# A survey of crystals of three elements: computed density and volume per atom

The table below collects the density and volume per atom of 9 crystals of three elements, all of which were calculated at the PBEsol level with the unnamed code.

```
crystal           density (g/cm³)  volume per atom (Å³)
Zr3HfCu2 (Cm)                8.60                  18.6
CdPbTe2 (P4/mmm)             7.89                  30.2
LaInO (P4/nmm)               6.47                  23.1
ZnCdSe2 (P-4m2)              5.55                  25.1
Nb2CrSi6 (C222)              5.53                  13.5
TiNbAl2 (P4/mmm)             5.02                  16.1
SnC3O8 (C2)                  4.16                   9.4
Si5Ge5C2 (P3m1)              4.09                  17.8
TiSi3C4 (Cm)                 3.69                  10.1
```

The largest volume per atom in the set belongs to CdPbTe2 (30.2 Å³), and the smallest to SnC3O8 (9.4 Å³). The data suggest that the density is generally higher in crystals whose volume per atom is larger.

One pair that goes against it is ZnCdSe2 and Zr3HfCu2. Although ZnCdSe2 has the larger volume per atom, 25.1 Å³ compared with 18.6 Å³, its density of 5.55 g/cm³ is lower than the 8.60 g/cm³ of Zr3HfCu2. Throughout, density is obtained as the mean atomic mass over the volume per atom, where a mass in u divided by a volume in Å³ is converted to g/cm³ by the factor 1.6605. A mean volume per atom of 12.4 Å³ is found for the 3 crystals that contain carbon, whereas the others reach an average of 21.1 Å³.